## Band gaps of crystals that contain beryllium

The band gaps listed here for 15 crystals that contain beryllium are calculated values. We obtained them with HSE06 in VASP. The crystal structures were relaxed beforehand with a different method, PBE. The mean atomic mass is included for reference. It follows from the formula and involves no calculation of the crystal.

| crystal | structure | band gap (eV) | mean atomic mass (u) |
|---|---|---|---|
| BeAl2O4 | Pnma | 7.96 | 18.14 |
| CsBe2BO3F2 | R32 | 7.66 | 27.53 |
| Be2TlBO3F2 | R32 | 5.81 | 35.47 |
| BeSiN2 | I-42d | 4.84 | 16.28 |
| ZnBeS2 | P-4m2 | 4.16 | 34.63 |
| BeS | zinc blende | 4.13 | 20.54 |
| Be4TeO7 | F-43m | 2.91 | 22.97 |
| Y3BePS4 | P-43m | 2.50 | 48.33 |
| LiBeP | P4/nmm | 1.81 | 15.64 |
| ZnBe2Cd3Se5S | P3m1 | 1.67 | 70.63 |
| BeCd2Te2Se | P3m1 | 1.39 | 94.67 |
| Sc2BeP2Se | P-6m2 | 1.31 | 39.97 |
| BeSnAs2 | R3m | 0.68 | 69.39 |
| BeInP | P4/nmm | 0.00 | 51.60 |
| La2Be3As4 | P-6m2 | 0.00 | 67.17 |

On average, the band gap is 6.08 eV for the 4 crystals that contain oxygen, and 2.04 eV for the rest. Across the table, a larger band gap tends to go with a lower mean atomic mass. Be2TlBO3F2 and LiBeP go against this tendency. Be2TlBO3F2 has the larger band gap of the two (5.81 eV against 1.81 eV), yet its mean atomic mass (35.47 u) is higher than that of LiBeP (15.64 u).